## Elastic constant C44, linear thermal expansion coefficient at 300 K, Poisson's ratio and elastic constant C33 for a set of crystals of space group I4/mmm that contain germanium

The table lists elastic constant C44, linear thermal expansion coefficient at 300 K, Poisson's ratio and elastic constant C33 for 9 crystals of space group I4/mmm that contain germanium. All values were calculated with PET-OMAD-S in UPET.

\begin{tabular}{lrrrr}
\hline
crystal & C44 (GPa) & linear thermal expansion at 300 K (×10⁻⁶/K) & Poisson's ratio & C33 (GPa) \\
\hline
MoGe2 & 126.27 & 10 & 0.201 & 364.87 \\
CaCo2Ge2 & 67.05 & 11 & 0.251 & 156.62 \\
SrAg2Ge2 & 40.69 & 22 & 0.289 & 108.07 \\
CaRh2Ge2 & 49.44 & 11 & 0.293 & 161.32 \\
CaRu2Ge2 & 48.92 & 11 & 0.296 & 151.68 \\
YRu2Ge2 & 53.94 & 9 & 0.318 & 191.36 \\
CaNi2Ge2 & 45.33 & 19 & 0.323 & 142.74 \\
SrCd2Ge2 & 15.07 & 21 & 0.343 & 68.02 \\
CaPd2Ge2 & 33.78 & 17 & 0.357 & 150.45 \\
\hline
\end{tabular}

The Poisson's ratio ranges from 0.201 for MoGe2 to 0.357 for CaPd2Ge2. A tendency is seen: as the Poisson's ratio rises, the elastic constant C44 mostly falls. Against this trend, the elastic constant C44 of YRu2Ge2 (53.94 GPa) is higher than that of SrAg2Ge2 (40.69 GPa), even though the Poisson's ratio of YRu2Ge2 (0.318) is higher than that of SrAg2Ge2 (0.289).